For 9 films with (10-10) faces I calculated the minimum direct gap and electron affinity with PBE+D3(BJ), using GPAW, and the following table sets out the results. I should add that the structures themselves were relaxed earlier with PBEsol, not with the method used for these values.

```
crystal,crystal structure,film,minimum direct gap (eV),electron affinity (eV)
Li2HCl(10-10),R-3m,5.8 Å,4.08,1.276
MgSe(10-10),wurtzite,18.3 Å,2.62,3.586
ZnS(10-10),wurtzite,6.6 Å,2.43,3.520
GaP(10-10),wurtzite,13.3 Å,1.59,3.783
BP(10-10),wurtzite,11.0 Å,1.50,4.466
KMgSb(10-10),P6_3mc,4.2 Å,1.49,2.594
CdTe(10-10),wurtzite,11.9 Å,1.29,3.948
ZnO(10-10),wurtzite,11.2 Å,0.91,4.864
GaSb(10-10),wurtzite,11.2 Å,0.68,4.013
```

If I compare two crystals from the table, the one with the larger electron affinity more often than not has the smaller minimum direct gap. Not every pair fits. For MgSe(10-10) and KMgSb(10-10) the electron affinity is 3.586 eV and 2.594 eV, the minimum direct gap 2.62 eV and 1.49 eV, so MgSe(10-10) has the larger minimum direct gap in spite of its larger electron affinity. Of the crystals in the table, Li2HCl(10-10) has the largest minimum direct gap (4.08 eV) and GaSb(10-10) the smallest (0.68 eV).